# Table of volume per atom, minimum optical phonon frequency, maximum zone-centre phonon frequency without LO shift and formation energy for crystals of space group P4/mmm

The table below lists the volume per atom, minimum optical phonon frequency, maximum zone-centre phonon frequency without LO shift and formation energy of 13 crystals of space group P4/mmm, all calculated with MACE-MPA-0 in MACE 0.3.16.

| crystal | volume per atom (Å³) | min. optical phonon at Γ (cm⁻¹) | max. phonon at Γ, no LO shift (cm⁻¹) | formation energy (eV/atom) |
|---|---|---|---|---|
| MnCuAg2 | 16.0 | 92 | 189.0 | 0.1839 |
| KLaHf2Se6 | 28.0 | -62 | 234.4 | -1.3703 |
| BaSrO2 | 19.8 | 39 | 260.9 | -2.6765 |
| NaLuBiI | 31.6 | 36 | 163.8 | -0.8576 |
| CoWSi2Ge2 | 13.6 | 76 | 301.7 | -0.0249 |
| CsGeI2Br | 41.2 | -118 | 63.0 | -1.0744 |
| In2CdSiO6 | 12.3 | -369 | 952.1 | -1.1179 |
| LiInPt2 | 16.0 | 84 | 338.0 | -0.6054 |
| MgAl2PbO6 | 10.7 | -159 | 705.2 | -2.1145 |
| ZnNiRu2 | 13.1 | 56 | 206.6 | 0.1993 |
| ZnInPt6 | 15.9 | 57 | 173.8 | -0.3436 |
| InPd2Sn | 19.1 | 42 | 151.7 | -0.2989 |
| MgSn2PbO6 | 13.4 | -212 | 815.6 | -1.5730 |

Of all the entries, ZnNiRu2 comes out with the highest formation energy (0.1993 eV/atom) and BaSrO2 with the lowest formation energy (-2.6765 eV/atom). On the whole, crystals with a higher minimum optical phonon frequency also have a higher formation energy, though the trend is not strict. Comparing BaSrO2 and In2CdSiO6 shows an exception. The minimum optical phonon frequency is higher for BaSrO2 (39 cm⁻¹) than for In2CdSiO6 (-369 cm⁻¹). The formation energy, however, is lower for BaSrO2 (-2.6765 eV/atom) than for In2CdSiO6 (-1.1179 eV/atom). Likewise, LiInPt2 and ZnNiRu2 do not follow the trend. The minimum optical phonon frequency of LiInPt2 is higher, at 84 cm⁻¹ against 56 cm⁻¹ for ZnNiRu2, yet the formation energy of LiInPt2, -0.6054 eV/atom, is lower than that of ZnNiRu2, 0.1993 eV/atom. Averaged over the 4 entries that contain oxygen, the formation energy comes to -1.8705 eV/atom, against -0.4658 eV/atom for the remaining crystals. In the table below, any negative phonon frequency should be read as an imaginary one. Such a mode shows that the structure is not stable as it stands.